For 14 point defects in crystals that contain arsenic, the table lists change in volume per atom and distance to the site's neighbours. These are calculated values, obtained with PET-OMat-S+D3(BJ) in UPET 0.3.1.

```
crystal,crystal structure,defect,change in volume (%),mean distance to neighbours (Å)
Mg2As2O7,C2/m,7.14% P,6.1,2.24
Al2GaAs2P,I-4m2,25% Se,1.6,2.54
Al5SbAs2P2,Imm2,"Ge-doped, cell of 30 atoms",1.1,2.43
Ga7As2P5,R3m,"Ge-doped, cell of 42 atoms",0.8,2.40
Mg6BiSbAs2,Fmm2,"Se-doped, cell of 50 atoms",0.6,2.80
GaIn3Sb2As2,P3m1,"Ge-doped, cell of 32 atoms",0.4,2.64
AlGa2As3,Imm2,"Se-doped, −1% biaxial strain in the (001) plane, cell of 30 atoms",0.3,2.55
CsRbSiAs2,Ima2,"Se-doped, cell of 30 atoms",0.0,2.48
Al2GaAs3,Imm2,25% Si,0.0,2.41
InAs,I-4m2,"6.25% Cd, −1.5% biaxial strain in the (001) plane",-0.1,2.62
Ga5InAs6,P3m1,"Zn-doped, cell of 48 atoms",-0.3,2.44
In4AsP3,Amm2,"S-doped, cell of 32 atoms",-0.4,2.64
In5As4P,Cm,6.67% Zn,-1.9,2.44
BAs,I-4m2,"25% C, −0.8% biaxial strain in the (001) plane",-1.9,2.04
```

The distance to the site's neighbours does not follow the change in volume per atom in any clear way in this set.